**Crystals that contain silicon and their calculated c-axis phonon-limited resistivity at 300 K and formation energy**

Calculations with r2SCAN in the unnamed code give the c-axis phonon-limited resistivity at 300 K and formation energy for the 6 crystals that contain silicon in the table below.

```
crystal,structure,c-axis phonon-limited resistivity at 300 K (μΩ cm),formation energy (eV/atom)
HfCo2Si2,I4/mmm,7.5,-0.7017
Zr2Si,I4/mcm,12.0,-0.8364
Hf2Si,I4/mcm,14.1,-0.7894
Zr2TiSi2,P4/mbm,45.2,-0.8988
Ti2SiN,R3m,60.9,-1.2910
Ti4AlSiN2,P-6m2,61.5,-1.3099
```

The c-axis phonon-limited resistivity at 300 K ranges from 7.5 μΩ cm for HfCo2Si2 up to 61.5 μΩ cm for Ti4AlSiN2. On the whole, the formation energy is lower where the c-axis phonon-limited resistivity at 300 K is higher, although this is a tendency and not a strict rule. Hf2Si and Zr2Si go against the tendency. Although the c-axis phonon-limited resistivity at 300 K of Hf2Si is higher (14.1 μΩ cm versus 12.0 μΩ cm), its formation energy is higher than that of Zr2Si (-0.7894 eV/atom versus -0.8364 eV/atom).